Computed maximum zone-centre phonon frequency without LO shift, mean nearest-neighbour distance and elastic constant C13 of selected crystals of space group I4/m

The following table summarises the maximum zone-centre phonon frequency without LO shift, mean nearest-neighbour distance and elastic constant C13 of 14 crystals of space group I4/m, each calculated with MACE-MPA-0 as implemented in MACE.

```
crystal    max. phonon at Γ, no LO shift (cm⁻¹)  mean nearest-neighbour distance (Å)  C13 (GPa)
Na4RhO4                                     600                                 2.10      30.24
ZrW4N5                                      575                                 2.12     231.50
Zr4HfO10                                    628                                 2.22      89.96
NiRu4Si10                                   393                                 2.38     146.92
Fe4Ni                                       252                                 2.47     160.65
Cu4TeSe5                                    160                                 2.58      47.86
Mg4ZnS5                                     281                                 2.58      45.59
Ba4CaO5                                     308                                 2.59      38.83
Ba4SrO5                                     285                                 2.68      39.58
Al4Pt                                       309                                 2.71      95.36
Ba4PbO5                                     276                                 2.73      43.42
Ag4TeSe5                                    141                                 2.75      34.65
Au4TeSe5                                    148                                 2.75      53.94
Pt4Ir                                       161                                 2.77     234.24
```

The elastic constant C13 ranges from 30.24 GPa for Na4RhO4 to 234.24 GPa for Pt4Ir. For these crystals, the maximum zone-centre phonon frequency without LO shift and the elastic constant C13 appear to vary independently of each other. Cu4TeSe5 and Pt4Ir have nearly the same maximum zone-centre phonon frequency without LO shift (160 cm⁻¹ and 161 cm⁻¹), but their elastic constant C13 differs clearly: 47.86 GPa for Cu4TeSe5 and 234.24 GPa for Pt4Ir. Averaged over the 5 crystals that contain oxygen, the elastic constant C13 is 48.41 GPa. For the others, the mean is 116.75 GPa.